The formation energy, longitudinal speed of sound and mean nearest-neighbour distance of crystals of four elements

Below are calculated values of the formation energy, longitudinal speed of sound and mean nearest-neighbour distance for 10 crystals of four elements. The method is PET-OMat-S, and the program is UPET 0.3.1. Whether each crystal can be made is not settled by such calculations. Some of them exist only on paper.

| crystal | formation energy (eV/atom) | longitudinal speed of sound (km/s) | mean nearest-neighbour distance (Å) |
|---|---|---|---|
| Ta2Nb2CN3 (P4/mmm) | -0.843 | 6.146 | 2.22 |
| Al5GaAs5P (Pmm2) | -0.477 | 5.788 | 2.45 |
| Al2In3Sb2As3 (R3m) | -0.200 | 4.066 | 2.64 |
| Mg5TeSe3S (Imm2) | -1.192 | 4.539 | 2.59 |
| AlGa2In3As6 (P31m) | -0.276 | 4.268 | 2.54 |
| In3SbAsP (P3m1) | -0.154 | 3.764 | 2.66 |
| Pd2PtIrSi4 (Pm) | -0.631 | 5.159 | 2.43 |
| Ga2In2SbAs3 (R3m) | -0.188 | 3.866 | 2.58 |
| Ta2NbCr3N6 (P31m) | -0.653 | 5.581 | 1.95 |
| Ni3Pd2IrSi3 (Amm2) | -0.598 | 5.442 | 2.35 |

The formation energy is highest for In3SbAsP, with -0.154 eV/atom. It is lowest for Mg5TeSe3S, with -1.192 eV/atom. Crystals with a higher longitudinal speed of sound mostly have a lower formation energy. There are exceptions.

Al5GaAs5P and Mg5TeSe3S go against this tendency. The longitudinal speed of sound of Al5GaAs5P is higher, 5.788 km/s against 4.539 km/s. Yet its formation energy is higher, -0.477 eV/atom against -1.192 eV/atom. The formation energy averages -0.205 eV/atom over the 4 crystals that contain indium. Over the rest it averages -0.732 eV/atom.